## Table of lattice thermal conductivity at 300 K, Young's modulus and band gap for crystals of space group I-4

We use the unnamed code to calculate, with PBEsol, the lattice thermal conductivity at 300 K, Young's modulus and band gap of 10 crystals of space group I-4. The table collects the results.

| crystal | lattice thermal conductivity at 300 K (W/(m K)) | Young's modulus (GPa) | band gap (eV) |
|---|---|---|---|
| ZrHfGe2O8 | 10 | 247.02 | 4.0 |
| Tl2CuAgTe4 | 3 | 38.45 | 0.0 |
| GaCuHg2S4 | 2 | 65.32 | 0.0 |
| ZnAu2GeTe4 | 1 | 50.15 | 0.0 |
| GaCuHg2Se4 | 2 | 55.66 | 0.0 |
| ZnCu2GeSe4 | 7 | 77.54 | 0.0 |
| HfGe2SnO8 | 6 | 201.74 | 2.4 |
| HfTiGe2O8 | 5 | 212.00 | 2.7 |
| Al4GaAs5 | 39 | 101.50 | 1.3 |
| ZnAg2GeTe4 | 2 | 46.38 | 0.0 |

The band gap and the Young's modulus mostly go up together in this table. ZrHfGe2O8 has the highest Young's modulus in the table, 247.02 GPa, and Tl2CuAgTe4 has the lowest Young's modulus, 38.45 GPa. Splitting the table, we find a mean Young's modulus of 220.25 GPa among the 3 crystals that contain oxygen and 62.14 GPa among the remaining ones.